# Calculated density of states near the Fermi level and work function of films with (110) faces

Each of the 15 films with (110) faces below appears with its density of states near the Fermi level and work function. The values come from calculations with PBE+rVV10L in VASP. We take the geometries from an earlier relaxation with PBE.

| crystal | crystal structure | film | DOS within 0.2 eV of the Fermi level (states/eV per atom) | work function (eV) |
|---|---|---|---|---|
| Ti3Ta2N5(110) | – | 8 Å, Ta at the surface | 0.6 | 4.2 |
| Zr2Ti3N5(110) | – | 8 Å, Zr at the surface | 0.6 | 3.4 |
| Fe2NiRu(110) | – | 8 Å, Ni at the surface | 1.2 | 4.7 |
| AlFe(110) | CsCl type | 6.1 Å | 1.3 | 4.8 |
| Al2CuIr(110) | Cmme | 4.3 Å | 0.6 | 4.7 |
| FeRu(110) | – | 8 Å, Ru at the surface | 1.5 | 4.9 |
| InAu(110) | P4/mmm | 8.0 Å | 0.3 | 4.5 |
| TiN(110) | – | 8 Å, Ti at the surface | 0.5 | 3.2 |
| NiMoSi(110) | half-Heusler | 9.9 Å | 1.1 | 4.8 |
| Hf2Ti3N5(110) | – | 8 Å, Hf at the surface | 0.5 | 3.8 |
| Fe2RhRu(110) | – | 8 Å, Rh at the surface | 1.5 | 4.9 |
| LaBi(110) | rock salt | 14.1 Å | 0.3 | 3.5 |
| Co(110) | – | 8 Å, Co at the surface | 1.1 | 4.5 |
| Mo(110) | bcc | 13.4 Å | 0.8 | 4.7 |
| TiSnTe4(110) | Imma | 11.4 Å | 0.5 | 4.8 |

Of the crystals in the table, 4 contain nitrogen. Their mean work function is 3.6 eV, against 4.6 eV for the remainder. A higher density of states near the Fermi level usually goes with a larger work function, although the trend is not strict. Compare Co(110) with TiSnTe4(110): the density of states near the Fermi level of Co(110), 1.1 states/eV per atom, exceeds that of TiSnTe4(110), 0.5 states/eV per atom, yet the work function of Co(110), 4.5 eV, is smaller than the 4.8 eV of TiSnTe4(110). A further exception involves Zr2Ti3N5(110) and InAu(110). The density of states near the Fermi level of Zr2Ti3N5(110) is higher than that of InAu(110) (0.6 states/eV per atom versus 0.3 states/eV per atom), but the work function of Zr2Ti3N5(110), at 3.4 eV, is smaller than the 4.5 eV of InAu(110).